**Calculated density and volume per atom for elemental crystals**

The data set contains 14 elemental crystals. For each, the density and volume per atom were calculated with BLYP, using VASP 6.6.1.

| crystal | density (g/cm³) | volume per atom (Å³) |
|---|---|---|
| Ca (Pm-3n) | 1.55 | 43.1 |
| Be (fcc) | 1.89 | 7.9 |
| Si (diamond) | 2.20 | 21.2 |
| Al (C2/c) | 2.38 | 18.8 |
| Sr (Pm-3n) | 2.55 | 57.1 |
| Sc (I4/mmm) | 2.99 | 25.0 |
| Ti (diamond) | 3.21 | 24.7 |
| Ti (Pm-3n) | 4.43 | 17.9 |
| Ag (diamond) | 5.51 | 32.5 |
| Ge (Fmmm) | 5.54 | 21.8 |
| V (Pm-3m) | 5.56 | 15.2 |
| Co (P6/mmm) | 8.48 | 11.5 |
| Tl (Pm-3m) | 8.78 | 38.7 |
| Os (hcp) | 21.03 | 15.0 |

No systematic connection between the density and the volume per atom is apparent in these data. The density of a crystal is obtained by dividing its mean atomic mass by its volume per atom. If the mass is given in u and the volume in Å³, the quotient is multiplied by 1.6605 to give g/cm³. Of the crystals listed, Sr has the largest volume per atom (57.1 Å³) and Be the smallest (7.9 Å³).